## Calculation results for crystals that contain strontium, band gaps

This table holds calculated band gaps for 10 crystals that contain strontium. The method was PBE, run in FLEUR. The crystal structures were relaxed beforehand with PBEsol. Mean atomic mass depends only on the formula. It is not a result of the calculations.

```
crystal           structure  band gap (eV)  mean atomic mass (u)
Sr2CaMoO6             Fm-3m            2.1                    41
Sr2TiSnO6              I4/m            3.1                    44
SrCaZr2O6            P4/mmm            3.4                    41
SrB6                  Pm-3m            0.0                    22
SrPd5                P6/mmm            0.0                   103
SrMg2Ag              P4/mmm            0.0                    61
SrBi2O6               P-31m            1.3                    67
SrCd2As2              P-3m1            0.3                    92
SrHfO3     cubic perovskite            3.8                    63
BaSrTi2O6               R3m            2.1                    42
```

6 crystals in the table contain oxygen. Their mean band gap is 2.6 eV. The others average 0.1 eV. Sorting by the mean atomic mass does not sort the band gap in any clear way. Whether all of these crystals can be made is not shown by such calculations. Some have never been more than hypothetical.